The table lists mean nearest-neighbour distance and transverse speed of sound for 17 crystals that contain silver. All values were calculated with PET-OMat-S in UPET.

| crystal | structure | mean nearest-neighbour distance (Å) | transverse speed of sound (km/s) |
|---|---|---|---|
| Cd2CuAg3I8 | C2 | 2.776 | 1.06 |
| NiAgAu2Sn2 | Cmcm | 2.739 | 1.20 |
| NaAgBi2P4Se12 | P1 | 2.338 | 1.22 |
| Ni3Ag3Sn2 | Pmm2 | 2.739 | 1.62 |
| MgAg2SiSe4 | I-42m | 2.443 | 1.77 |
| GaCu4Ag2Sn | Amm2 | 2.624 | 1.78 |
| CuAgAs2S2 | Pmn2_1 | 2.325 | 1.90 |
| Ti6AgAu | Fm-3m | 2.884 | 1.91 |
| CoCuAgSn | Pmmm | 2.677 | 1.91 |
| TaAgIrMo | Pmm2 | 2.803 | 1.92 |
| Zr2Ti2CuAg | P4mm | 2.813 | 2.25 |
| VNiAg | Imm2 | 2.573 | 2.36 |
| Al2CuAg | P-6m2 | 2.640 | 2.37 |
| Co6AgIr | P-3m1 | 2.483 | 2.41 |
| Ti2Al2Cu3Ag | Pm | 2.546 | 2.54 |
| Al4Co2AgRu | I4/mmm | 2.500 | 3.43 |
| Ti2Al5Ag | Amm2 | 2.773 | 3.77 |

Ti2Al5Ag has the highest transverse speed of sound, at 3.77 km/s. Cd2CuAg3I8 has the lowest, at 1.06 km/s. Transverse speed of sound does not tell us much about mean nearest-neighbour distance here. There is no clear pattern.